Below are 9 crystals that contain silver. Their net spin moments per atom were calculated using PBEsol as implemented in VASP 6.6.1. The mean atomic mass follows from the formula alone and needs no calculation.

| crystal | net moment per atom (μB) | mean atomic mass (u) |
|---|---|---|
| CrAgF3 (I4/mcm) | 0.753 | 43.4 |
| Mn6ZnAgC2 (P4/mmm) | 1.467 | 52.7 |
| Mn6ZnAgCN (P4/mmm) | 1.101 | 52.9 |
| TiNb2Co4Ag (R-3m) | 0.280 | 72.2 |
| Cr4InAgSe8 (F-43m) | 0.855 | 75.9 |
| NbCoAg (Imma) | 0.284 | 86.6 |
| Ni3Ag4Rh (R3m) | 0.193 | 88.8 |
| AgRu (WC type) | 0.086 | 104.5 |
| CoAg5Pd3Sn3 (P3m1) | 0.152 | 106.1 |

On the whole, the net spin moment per atom is smaller where the mean atomic mass is higher. Not every pair fits. Mn6ZnAgCN has a mean atomic mass of 52.9 u and CrAgF3 one of 43.4 u, yet the net spin moment per atom of Mn6ZnAgCN (1.101 μB) is larger than that of CrAgF3 (0.753 μB). Averaged over the 3 crystals that contain cobalt, the net spin moment per atom is 0.239 μB. For the others it is 0.743 μB.